Listed below are 9 hydrogen interstitials in crystals that contain ruthenium together with their maximum shift of a host atom and defect formation energy. These quantities were computed with PET-OMat-S, and the calculations were run in UPET 0.3.1.

\begin{tabular}{lrrrr}
\hline
crystal & crystal structure & defect & max. shift of a host atom (Å) & defect formation energy (eV) \\
\hline
RuMoP & P-62m & H interstitial, cell of 28 atoms & 0.135 & 0.82 \\
RuO2 & P4\_2/mnm & H interstitial, cell of 25 atoms & 0.255 & -0.02 \\
ZnRuB4 & Pmm2 & H interstitial, cell of 25 atoms & 0.094 & 0.64 \\
Y2NiRu3 & R-3m & H interstitial, cell of 25 atoms & 0.119 & 0.12 \\
Al2Ru & I4/mmm & H interstitial, cell of 28 atoms & 0.189 & 0.88 \\
Ru & hcp & H interstitial, cell of 37 atoms & 0.035 & 0.19 \\
AlRu & CsCl type & H interstitial, cell of 33 atoms & 0.106 & 0.28 \\
In2Ru & Fddd & H interstitial, cell of 25 atoms & 0.104 & 0.37 \\
ZrRu & CsCl type & H interstitial, cell of 33 atoms & 0.129 & 0.03 \\
\hline
\end{tabular}

The defect formation energy does not follow the maximum shift of a host atom in any recognizable way across the crystals listed. Among the crystals in the table, the H interstitial in Al2Ru has the highest defect formation energy, at 0.88 eV, and the H interstitial in RuO2 has the lowest defect formation energy, at -0.02 eV.

All defects considered are neutral, with energies given relative to the pure elements as the source and sink of atoms.